# Calculated electron affinity, minimum direct gap and ionisation energy of films that contain zirconium

Using SIESTA with PBEsol, the electron affinity, minimum direct gap and ionisation energy were calculated for 9 films that contain zirconium, and the results are gathered in the table. The crystal structures had been relaxed beforehand with PBE.

```
crystal         crystal structure    film  electron affinity (eV)  minimum direct gap (eV)  ionisation energy (eV)
ZrO2(100)                  Pca2_1   5.3 Å                     3.5                     3.65                   7.185
MgZrO3(11-20)                 R3c  10.7 Å                     2.6                     3.84                   6.388
ZrGeO4(100)                 I-4m2   5.8 Å                     3.9                     2.55                   6.364
ZrTiS4(010)                P2_1/m   5.6 Å                     5.4                     0.58                   5.965
ZrHfO4(100)                  Pmmn   7.2 Å                     2.4                     3.57                   5.865
Sr2ZrTiO6(100)               I4/m   8.5 Å                     2.9                     2.81                   5.711
Li2ZrO3(010)                 C2/c   4.5 Å                     2.9                     1.68                   4.608
MgZrN2(11-20)                R-3m   9.7 Å                     2.3                     1.57                   3.657
ZrSiC2(11-20)                 R3m   8.3 Å                     2.7                     0.76                   3.414
```

There is a general trend for the ionisation energy to be higher where the minimum direct gap is larger. Not every crystal follows this pattern. Compare Li2ZrO3(010) and ZrTiS4(010), whose minimum direct gap values are 1.68 eV and 0.58 eV, respectively. Although the minimum direct gap of Li2ZrO3(010) is larger, its ionisation energy (4.608 eV) is lower than that of ZrTiS4(010) (5.965 eV). The minimum direct gap spans from 0.58 eV for ZrTiS4(010) up to 3.84 eV for MgZrO3(11-20).